The table lists the minimum direct gap, lattice parameter c, density and volume per atom of 6 crystals of space group Cmmm that contain fluorine, calculated with PBE in Quantum ESPRESSO. The volumes from PBE usually come out slightly larger than measured ones, which makes the densities slightly too low.

```
crystal	minimum direct gap (eV)	c (Å)	density (g/cm³)	volume per atom (Å³)
MgZnF4	4.885	3.14	3.9	11.8
MgHgF4	2.287	3.31	5.8	14.4
CaMgF4	6.733	3.33	2.8	13.8
Mg3PbF8	3.873	3.44	4.9	12.2
Ca3PbF8	5.131	3.97	4.4	14.9
Sr3PbF8	5.335	4.17	5.1	17.0
```

The lattice parameter c ranges from 3.14 Å for MgZnF4 to 4.17 Å for Sr3PbF8. The table shows a tendency for the volume per atom to increase with the lattice parameter c. Compare Mg3PbF8 with MgHgF4: Mg3PbF8 has the larger lattice parameter c (3.44 Å versus 3.31 Å) but the smaller volume per atom (12.2 Å³ versus 14.4 Å³).